### Computed maximum shift of a host atom, maximum gap near the Fermi level, outward shift of the neighbours and defect formation energy of silicon vacancies in crystals that contain carbon

For 9 silicon vacancies in crystals that contain carbon, the table gives the maximum shift of a host atom, maximum gap near the Fermi level, outward shift of the neighbours and defect formation energy, as calculated with PBEsol in VASP 6.6.1.

\begin{tabular}{lrrrrrr}
\hline
crystal & crystal structure & defect & max. shift of a host atom (Å) & max. gap near the Fermi level (eV) & mean outward shift of neighbours (Å) & defect formation energy (eV) \\
\hline
Si3SnC4 & Cm & Si vacancy (site 3 of 3), cell of 31 atoms & 0.8 & 2.0 & 0.474 & 7.0 \\
Si7SnC8 & Cm & Si vacancy (site 3 of 7), cell of 31 atoms & 0.8 & 1.0 & 0.430 & 7.0 \\
SiSn3C4 & P-43m & Si vacancy, cell of 31 atoms & 0.4 & 1.0 & 0.403 & 8.3 \\
ZrSiC2 & P3m1 & Si vacancy (site 2 of 2), cell of 31 atoms & 0.6 & 0.8 & 0.483 & 5.9 \\
TiSiC2 & P6\_3mc & Si vacancy, cell of 31 atoms & 1.9 & 0.6 & 0.621 & 5.1 \\
Si5SnC6 & Cm & Si vacancy (site 1 of 5), cell of 35 atoms & 0.7 & 0.6 & -0.036 & 7.0 \\
Si4SnC5 & R3m & Si vacancy (site 2 of 4), cell of 39 atoms & 0.3 & 0.5 & 0.258 & 7.1 \\
TiSi2C3 & P3m1 & Si vacancy (site 2 of 4), cell of 47 atoms & 0.5 & 0.4 & 0.417 & 6.8 \\
SiC & Cmc2\_1 & Si vacancy (site 1 of 2), +2\% biaxial strain in the (11-20) plane, cell of 31 atoms & 0.4 & 0.4 & 0.312 & 6.5 \\
\hline
\end{tabular}

In most cases, the crystal with the larger maximum shift of a host atom also has the larger outward shift of the neighbours. This does not hold for the Si vacancy in Si5SnC6 and the Si vacancy in SiSn3C4. The maximum shift of a host atom of the Si vacancy in Si5SnC6, 0.7 Å, exceeds the 0.4 Å of the Si vacancy in SiSn3C4, but the outward shift of the neighbours of the Si vacancy in Si5SnC6 is smaller: -0.036 Å against 0.403 Å. A further counterexample is the Si vacancy in Si7SnC8 compared with the Si vacancy in ZrSiC2. Its maximum shift of a host atom is larger (0.8 Å against 0.6 Å), and its outward shift of the neighbours is nevertheless smaller (0.430 Å against 0.483 Å). The outward shift of the neighbours is largest for the Si vacancy in TiSiC2 (0.621 Å) and smallest for the Si vacancy in Si5SnC6 (-0.036 Å).

The energies below are for neutral defects, with the pure elements as the source and sink of exchanged atoms.